For this report I calculated the band gap and lattice parameter a of 12 crystals of space group Fm-3m that contain oxygen, using LAK in VASP, and the results are gathered in the table below.

```
crystal    band gap (eV)  a (Å)
Sr2AlSbO6            3.3   7.81
K2TaNbO6             2.3   8.04
Ba2TaAlO6            4.2   8.04
ZrTiGe2O6            2.0   8.05
La2ScTiO6            0.0   8.07
Sr2ZrTiO6            3.0   8.11
Ba2TaGaO6            4.6   8.14
Ca2ZrSnO6            4.4   8.17
Ca2ZrHfO6            4.2   8.23
La2ScInO6            3.1   8.27
Sr2TiBiO6            0.0   8.30
La2ScBiO6            0.5   8.59
```

No clear trend links the lattice parameter a to the band gap in this set of results. Looking at the lattice parameter a, the two ends of the range are La2ScBiO6 at 8.59 Å and Sr2AlSbO6 at 7.81 Å.